This entry collects lattice parameter c and band gap for 6 crystals of space group I4mm that contain chlorine. The values come from r2SCAN calculations carried out in GPAW. Not all of these crystals need be possible to make. Calculations like these do not decide that, and some exist only on paper.

| crystal | c (Å) | band gap (eV) |
|---|---|---|
| Rb2SnI5Cl | 11.20 | 0.6 |
| Rb2SnI4BrCl | 10.77 | 0.8 |
| Cs2SnI4BrCl | 11.35 | 0.8 |
| K2SnI4BrCl | 10.35 | 0.8 |
| Cs2SnPbBrCl5 | 11.51 | 1.5 |
| Cs2SnBr5Cl | 10.94 | 1.9 |

In terms of lattice parameter c, Cs2SnPbBrCl5 comes top with 11.51 Å and K2SnI4BrCl bottom with 10.35 Å. Knowing the lattice parameter c of a crystal in this set gives little indication of its band gap. Crystals that contain caesium, of which there are 3, have a mean lattice parameter c of 11.27 Å. The rest average 10.77 Å. For K2SnI4BrCl 10.35 Å, Rb2SnI4BrCl 10.77 Å, Cs2SnI4BrCl 11.35 Å, which differ only in one element taken from successive rows of the same group, the lattice parameter c rises each time.